## Point defects in crystals that contain magnesium: maximum atomic spin moment and maximum gap near the Fermi level

We start from a table of 11 point defects in crystals that contain magnesium. The columns give the maximum atomic spin moment and maximum gap near the Fermi level, which were obtained from HSE06 calculations run in VASP 6.6.1. The structures used here were relaxed beforehand with r2SCAN.

| crystal | crystal structure | defect | max. spin moment of an atom (μB) | max. gap near the Fermi level (eV) |
|---|---|---|---|---|
| Mg2Zn4Te5Se | P3m1 | Zn-on-Te antisite (site 5 of 5), cell of 36 atoms | 0.206 | 0.8 |
| Mg6SbAs3 | Cm | Mg vacancy (site 6 of 6), cell of 29 atoms | 0.000 | 1.3 |
| Mg8Se5S3 | R3m | 11.1% As | 0.339 | 1.7 |
| MgZn2Se3 | P3m1 | Mg vacancy, cell of 23 atoms | 0.291 | 2.0 |
| MgSe | R3m | P-doped, cell of 24 atoms | 0.324 | 2.5 |
| MgTe | wurtzite | Mg vacancy, cell of 35 atoms | 0.300 | 2.6 |
| MgInAg2F7 | Imma | Hg-doped, cell of 44 atoms | 0.537 | 2.7 |
| MgMnO2 | P2_1/m | Mn-on-Mg antisite (site 2 of 2), cell of 32 atoms | 4.523 | 3.2 |
| MgTiO3 | – | Mg-on-Ti antisite, sheet, cell of 30 atoms | 0.313 | 3.2 |
| MgAl2O4 | spinel | Ge-doped, cell of 56 atoms | 0.363 | 4.3 |
| MgO | rock salt | Ni-doped, cell of 54 atoms | 1.699 | 5.6 |

If we sort by maximum gap near the Fermi level, Ni-doped MgO comes out on top with 5.6 eV and the Zn-on-Te antisite in Mg2Zn4Te5Se ends up last with 0.8 eV. In most rows, the maximum atomic spin moment is larger when the maximum gap near the Fermi level is larger. This is a tendency rather than a strict rule. Compare the Mg vacancy in MgTe and Mg8Se5S3 with 11.1% As. The Mg vacancy in MgTe has the larger maximum gap near the Fermi level, 2.6 eV against 1.7 eV. But its maximum atomic spin moment, 0.300 μB, is smaller than the 0.339 μB of Mg8Se5S3 with 11.1% As. If we pick out the 4 crystals that contain oxygen, their mean maximum gap near the Fermi level is 4.1 eV, compared with 1.9 eV for the remaining ones.